Shown below are 11 crystals that contain selenium with their formation energy and band gap. All values were calculated with r2SCAN+D3(BJ)+SOC using the unnamed code.

```
crystal       structure  formation energy (eV/atom)  band gap (eV)
Mg2TeSe           I-42d                       −1.23            2.9
MgZnTeSe             Cc                       −0.93            2.3
Zn2TeSe           I-42d                       −0.66            1.6
ScSiSe3           P-31m                       −1.22            1.4
AlInCu2SeS3          P1                       −0.79            1.1
Hf2SeS3              Cm                       −1.80            1.1
Ga4TeSeS2          P3m1                       −0.64            0.5
Al4TeSeS2          P3m1                       −0.78            0.5
AlTlCu2SeS3          P1                       −0.63            0.4
In4TeSeS2          P3m1                       −0.63            0.3
CdCu2SnSe2S2       Fmm2                       −0.50            0.2
```

- Among these crystals, the band gap is largest for Mg2TeSe and smallest for CdCu2SnSe2S2, at 2.9 eV and 0.2 eV respectively.
- Crystals with a higher formation energy tend to have a smaller band gap.
- MgZnTeSe and Hf2SeS3 go against this tendency. The formation energy of MgZnTeSe is higher (−0.93 eV/atom against −1.80 eV/atom), while its band gap is larger: 2.3 eV against 1.1 eV.
- Zn2TeSe is another exception: it has the higher formation energy (−0.66 eV/atom against −0.79 eV/atom for AlInCu2SeS3), yet its band gap is larger, at 1.6 eV compared with 1.1 eV.
- The 7 crystals that contain sulfur have a mean band gap of 0.6 eV, compared with 2.0 eV for the others.